For 9 crystals of space group Pmm2 that contain arsenic, the density of states near the Fermi level, volume per atom and Fermi velocity given here were obtained from calculations with PBEsol, performed in the unnamed code.

| crystal | DOS within 0.2 eV of the Fermi level (states/eV per atom) | volume per atom (Å³) | mean Fermi velocity (×10⁵ m/s) |
|---|---|---|---|
| CaTiAsI | 0.50 | 30.54 | 1.56 |
| CaMnAsBr | 0.23 | 23.49 | 2.95 |
| CaTiAsBr | 0.89 | 22.44 | 2.64 |
| CaHfAsBr | 0.63 | 22.37 | 5.58 |
| GaSbAsN | 0.24 | 19.09 | 5.70 |
| GaInAsN | 0.24 | 18.57 | 5.28 |
| AlInAsN | 0.23 | 18.12 | 7.28 |
| TaWAs2 | 0.41 | 16.43 | 4.41 |
| AlAsPN | 0.20 | 15.35 | 6.21 |

Crystals with a larger volume per atom generally have a lower Fermi velocity, although the relation is not strict. A counterexample is provided by GaSbAsN and TaWAs2. With a volume per atom of 19.09 Å³, GaSbAsN exceeds the 16.43 Å³ of TaWAs2 in this respect, yet its Fermi velocity is higher: 5.70 ×10⁵ m/s, as opposed to 4.41 ×10⁵ m/s for TaWAs2. The 4 crystals that contain calcium have a mean volume per atom of 24.71 Å³, while the remaining crystals have a mean of 17.51 Å³.